## Calculated elastic constant C11, density, elastic constant C33 and elastic constant C13 for crystals that contain tellurium

Calculations with PET-OMAD-S in UPET gave the elastic constant C11, density, elastic constant C33 and elastic constant C13 listed here. The table holds 7 crystals that contain tellurium.

| crystal | C11 (GPa) | density (g/cm³) | C33 (GPa) | C13 (GPa) |
|---|---|---|---|---|
| ZnIn2Te4 (I-4) | 45.13 | 5.9 | 39.02 | 22.91 |
| Tl2TeS4 (I4/m) | 31.20 | 5.7 | 34.30 | −6.41 |
| MgCd3Te4 (P-4m2) | 59.14 | 5.3 | 48.23 | 33.88 |
| InCuTe2 (P3m1) | 66.16 | 6.1 | 85.32 | 28.44 |
| AlAuTe2 (R-3m) | 115.78 | 8.5 | 100.91 | 70.03 |
| AuPd2Te6 (P-31m) | 124.14 | 8.9 | 87.34 | 57.57 |
| Pt2PbTeS2 (P-4m2) | 84.44 | 9.1 | 93.18 | 42.88 |

The highest density in the table belongs to Pt2PbTeS2. The lowest belongs to MgCd3Te4. Elastic constant C33 and density tend to go together. Where the elastic constant C33 is higher, the density is usually higher too. Compare MgCd3Te4 with ZnIn2Te4. MgCd3Te4 has the higher elastic constant C33: 48.23 GPa against 39.02 GPa. Its density is lower, though: 5.3 g/cm³ against 5.9 g/cm³.